## The minimum direct gap and ionisation energy of films that contain silicon

This table gives calculated values of the minimum direct gap and ionisation energy for 7 films that contain silicon, with every calculation done in the unnamed plane-wave code at the LDA level.

| crystal | crystal structure | film | minimum direct gap (eV) | ionisation energy (eV) |
|---|---|---|---|---|
| SiGe(11-20) | P3m1 | 4.0 Å, H-capped | 1.993 | 5.1 |
| ZrSi3O8(100) | Cmmm | 8.9 Å | 1.952 | 7.0 |
| In2SiS(11-20) | R3m | 4.3 Å | 1.566 | 5.4 |
| SiGe3(11-20) | R3m | 5.9 Å, H-capped | 1.393 | 4.7 |
| Si2Ge3Sn(11-20) | P3m1 | 6.0 Å, H-capped | 1.385 | 4.8 |
| Si3GeSnC3(11-20) | P3m1 | 6.7 Å | 0.587 | 4.8 |
| Mg4SiGe(101) | P4/mmm | 10.9 Å | 0.465 | 3.5 |

There is a tendency in the table for a higher ionisation energy to go together with a larger minimum direct gap, even if not every crystal fits it. Si3GeSnC3(11-20) does not follow this trend, however: its ionisation energy is higher than that of SiGe3(11-20) (4.8 eV against 4.7 eV), yet its minimum direct gap, 0.587 eV, is smaller than the 1.393 eV of SiGe3(11-20).